### Calculated values for silicon vacancies in crystals that contain carbon: density of states near the Fermi level and outward shift of the neighbours

Each of the 9 silicon vacancies in crystals that contain carbon in the table has been treated with PBE in VASP 6.6.1, and the density of states near the Fermi level and outward shift of the neighbours given there are the results of these calculations.

| crystal | crystal structure | defect | DOS within 0.4 eV of the Fermi level (states/eV per atom) | mean outward shift of neighbours (Å) |
|---|---|---|---|---|
| Si5Ge2SnC4 | Cm | Si vacancy (site 1 of 5), cell of 23 atoms | 0.2 | 0.812 |
| Si2C | Imm2 | Si vacancy (next to 2 C), cell of 29 atoms | 0.0 | 0.513 |
| Si5Ge2C | Pm | Si vacancy (site 3 of 5), cell of 31 atoms | 0.2 | 0.250 |
| Si11C | Pm | Si vacancy (site 8 of 11), cell of 23 atoms | 0.1 | 0.222 |
| MoSi2C3 | P3m1 | Si vacancy (site 2 of 2), cell of 23 atoms | 0.3 | 0.211 |
| Si8GeC3 | Cm | Si vacancy (site 4 of 8), cell of 35 atoms | 0.2 | 0.037 |
| Si4GeC3 | Cm | Si vacancy (site 1 of 4), cell of 31 atoms | 0.1 | 0.017 |
| Si7C3 | R3m | Si vacancy (site 7 of 7), cell of 29 atoms | 0.2 | -0.026 |
| Si3C | P-4m2 | Si vacancy (next to 4 Si), cell of 31 atoms | 0.1 | -0.238 |

In this set, knowing the density of states near the Fermi level of a crystal says little about its outward shift of the neighbours. Of the crystals listed, the Si vacancy in Si5Ge2SnC4 has the largest outward shift of the neighbours, at 0.812 Å, and the Si vacancy in Si3C the smallest, at -0.238 Å.